### Table of electron affinity and ionisation energy for films with (110) faces

The following electron affinity and ionisation energy of 17 films with (110) faces were calculated with GPAW at the PW91 level. The geometries were relaxed with PBEsol prior to these calculations.

\begin{tabular}{lrrrr}
\hline
crystal & crystal structure & film & electron affinity (eV) & ionisation energy (eV) \\
\hline
BaSrO2(110) & P4/mmm & 10.7 Å & 1.16 & 3.1 \\
BaTe(110) & – & 10 Å, Ba at the surface & 2.53 & 4.1 \\
BaSrTe2(110) & – & 10 Å, Sr at the surface & 2.73 & 4.4 \\
Pb2SeS(110) & P4/mmm & 6.0 Å & 3.06 & 4.4 \\
BaCaTe2(110) & – & 10 Å, Ca at the surface & 3.08 & 4.7 \\
In2BiP(110) & – & 8 Å, Bi at the surface & 3.47 & 3.6 \\
BeTe(110) & – & 12 Å, Te at the surface & 3.60 & 5.3 \\
Be3Te2O(110) & – & 12 Å, O at the surface & 3.90 & 4.6 \\
CdS(110) & zinc blende & 4.2 Å & 3.92 & 6.0 \\
BN(110) & zinc blende & 5.1 Å & 3.94 & 6.5 \\
NbP(110) & I4\_1md & 8.2 Å & 3.95 & 4.0 \\
InP(110) & – & 8 Å, P at the surface & 3.97 & 5.3 \\
TaGaO4(110) & I4\_1/amd & 9.1 Å & 4.21 & 7.6 \\
In2PN(110) & – & 8 Å, N at the surface & 4.65 & 4.9 \\
HfTiO4(110) & I4\_1md & 7.1 Å & 5.23 & 7.7 \\
BiVO4(110) & I4\_1/amd & 10.3 Å & 5.24 & 7.6 \\
TiRuO4(110) & I4\_1md & 4.6 Å & 6.31 & 6.3 \\
\hline
\end{tabular}

Among these crystals, the highest ionisation energy belongs to HfTiO4(110) and the lowest ionisation energy to BaSrO2(110). In general, the electron affinity is larger where the ionisation energy is higher. Compare BaCaTe2(110) with NbP(110): the ionisation energy is 4.7 eV against 4.0 eV, while the electron affinity is 3.08 eV against 3.95 eV, so the electron affinity of BaCaTe2(110) is smaller despite its higher ionisation energy. The 4 crystals that contain barium have a mean ionisation energy of 4.1 eV, the others one of 5.7 eV.